The table below lists the minimum direct gaps of 7 crystals that contain ruthenium, which we calculate with PBE in SIESTA 5.4.2. A relaxation with PBEsol provides the crystal structures for these calculations. We take the mean atomic mass from the formula, not from the calculations.

| crystal | mean atomic mass (u) | minimum direct gap (eV) |
|---|---|---|
| Ru2SiGe (P2_1) | 76 | 0.3 |
| RuAs2 (Pnnm) | 84 | 0.8 |
| RuSi (P2_13) | 65 | 0.3 |
| RuP2 (Pnnm) | 54 | 1.0 |
| Ru4Si3Ge (R3) | 70 | 0.3 |
| RuSe2 (Pnnm) | 86 | 1.2 |
| Ru2Si3 (P-4c2) | 57 | 0.4 |

In this table, minimum direct gap and mean atomic mass show no clear relation. Averaging the minimum direct gap gives 0.3 eV over the 4 crystals that contain silicon and 1.0 eV over the others.